**Effective hole mass and minimum direct gap of crystals that contain nitrogen**

Calculations with LDA, run in GPAW, supplied the effective hole mass and minimum direct gap of the 12 crystals that contain nitrogen collected in the table below. All values refer to crystal structures that were relaxed beforehand with PBE.

```
crystal      structure  hole mass (mₑ)  minimum direct gap (eV)
GaAlN2            P3m1            0.67                     2.77
Si3N4             P31c            1.39                     4.56
ScAlGaN3          P3m1            0.67                     1.95
GaAlN2          Pmn2_1            0.61                     2.87
YGa5N6            P3m1            0.62                     1.60
YAl5N6            P3m1            0.92                     2.53
Ga3InN4             Cm            0.31                     0.91
Al4PN3              Pm            0.39                     0.46
Ga3In4BN8           Pm            0.16                     0.33
YAl2InN4          Pmm2            0.21                     0.46
Si3Ge3N8            Pm            1.25                     3.15
TaNbAl2N4O2         P1            2.10                     2.83
```

Broadly speaking, a larger minimum direct gap goes hand in hand with a larger effective hole mass in this table. Not every crystal follows suit. Although GaAlN2 (Pmn2_1) exceeds YAl5N6 in minimum direct gap, with 2.87 eV against 2.53 eV, its effective hole mass of 0.61 mₑ is smaller than that of YAl5N6, which is 0.92 mₑ. Likewise, the minimum direct gap of Si3Ge3N8 is larger than that of TaNbAl2N4O2, 3.15 eV against 2.83 eV, and still its effective hole mass is smaller, with 1.25 mₑ for Si3Ge3N8 compared with 2.10 mₑ for TaNbAl2N4O2.